## Computed maximum atomic spin moment, electron affinity, ionisation energy and surface energy across films that contain nickel

Below are 10 films that contain nickel with their maximum atomic spin moment, electron affinity, ionisation energy and surface energy. Each value was computed in VASP at the PBE level.

| crystal | crystal structure | film | max. spin moment of an atom (μB) | electron affinity (eV) | ionisation energy (eV) | surface energy (J/m²) |
|---|---|---|---|---|---|---|
| Sr2NiWO6(100) | I4/m | 5.6 Å | 1.464 | 3.57 | 4.209 | 0.82 |
| MgNiO2(10-10) | R-3m | 3.5 Å | 1.490 | 4.31 | 4.875 | 1.53 |
| La2NiSnO6(010) | P2_1/c | 11.6 Å | 1.552 | 4.08 | 4.900 | 0.98 |
| Sr2NiMoO6(100) | I4/m | 11.1 Å | 1.507 | 4.80 | 4.965 | 0.90 |
| Ni2O3(0001) | R-3c | 4.4 Å | 1.332 | 5.05 | 5.423 | 0.69 |
| Ga2NiSe4(101) | I-42m | 9.8 Å | 1.115 | 5.42 | 5.435 | 0.37 |
| TiNiO3(10-11) | R-3 | 8.4 Å | 1.539 | 5.42 | 5.814 | 1.08 |
| NiWO4(001) | P2/c | 7.4 Å | 1.557 | 6.04 | 6.594 | 1.17 |
| LiNiO2(100) | C2/m | 4.8 Å | 0.636 | 6.36 | 6.625 | 0.64 |
| NiAs2O6(11-20) | P-31m | 7.3 Å | 1.599 | 6.06 | 6.910 | 1.02 |

A higher ionisation energy usually goes with a larger electron affinity in this table. The trend fails for La2NiSnO6(010) against MgNiO2(10-10). Ionisation energy: 4.900 eV and 4.875 eV. Electron affinity: 4.08 eV and 4.31 eV. The electron affinity of La2NiSnO6(010) is smaller despite the higher ionisation energy. The electron affinity spans from 3.57 eV for Sr2NiWO6(100) to 6.36 eV for LiNiO2(100).